## Exercise: mean nearest-neighbour distance and layer spacing for sheets that contain arsenic

The table lists the mean nearest-neighbour distance and layer spacing of 7 sheets that contain arsenic. All values were calculated with SevenNet-l3i5+D3(BJ) in SevenNet.

| crystal | form | mean nearest-neighbour distance (Å) | layer spacing (Å) |
|---|---|---|---|
| BiAsTeSe2 | 2 layers | 2.808 | 9.3331 |
| As2Te3 | 2 layers | 2.734 | 6.9942 |
| Cd2AsBr | turned 180°, Cd over Br | 2.635 | 7.0891 |
| As2Se3 | 4 layers | 2.530 | 6.6167 |
| GeAs | 2 layers | 2.467 | 6.4442 |
| SbAsP2 | 2 layers | 2.428 | 5.3754 |
| AsPO4 | 2 layers | 1.595 | 4.0762 |

The mean nearest-neighbour distance ranges from 1.595 Å for AsPO4 to 2.808 Å for BiAsTeSe2. The layer spacing and the mean nearest-neighbour distance mostly rise together. A crystal with a larger layer spacing usually has a larger mean nearest-neighbour distance. Cd2AsBr has a larger layer spacing than As2Te3 (7.0891 Å against 6.9942 Å). Yet its mean nearest-neighbour distance is smaller: 2.635 Å against 2.734 Å.